This table reports calculated ionisation energy, band gap and electron affinity for 8 films that contain arsenic. The calculations used vdW-DF in SIESTA 5.4.2. Geometries were taken from a prior relaxation with PBE.

| crystal | crystal structure | film | ionisation energy (eV) | band gap (eV) | electron affinity (eV) |
|---|---|---|---|---|---|
| PbSbAsO6(11-20) | P312 | 7.8 Å | 7.2 | 2.4 | 4.784 |
| Al6Ga4As5P5(100) | – | 8 Å, P at the surface | 5.4 | 1.4 | 4.014 |
| Al3Ga2As5(100) | – | 8 Å, As at the surface | 5.3 | 1.4 | 3.910 |
| AlGa4As5(010) | Cm | 6.1 Å | 5.1 | 0.5 | 4.591 |
| Ga2In3As4P(11-20) | R3m | 8.4 Å | 5.0 | 1.0 | 4.003 |
| Al6Ga4Sb5As5(100) | – | 8 Å, Sb at the surface | 4.5 | 0.8 | 3.786 |
| Li3As(110) | Fm-3m | 19.5 Å | 3.8 | 1.3 | 2.519 |
| Al5As2N3(100) | I-4m2 | 3.5 Å | 3.7 | 0.4 | 3.368 |

Across the table, ionisation energy and band gap tend to increase together: crystals with a higher ionisation energy mostly have a larger band gap. The tendency does not hold for AlGa4As5(010) relative to Li3As(110): with 5.1 eV against 3.8 eV, AlGa4As5(010) has the higher ionisation energy, but its band gap of 0.5 eV is smaller than that of Li3As(110), 1.3 eV. For the 5 crystals that contain aluminium, the band gap averages 0.9 eV. The other crystals average 1.6 eV.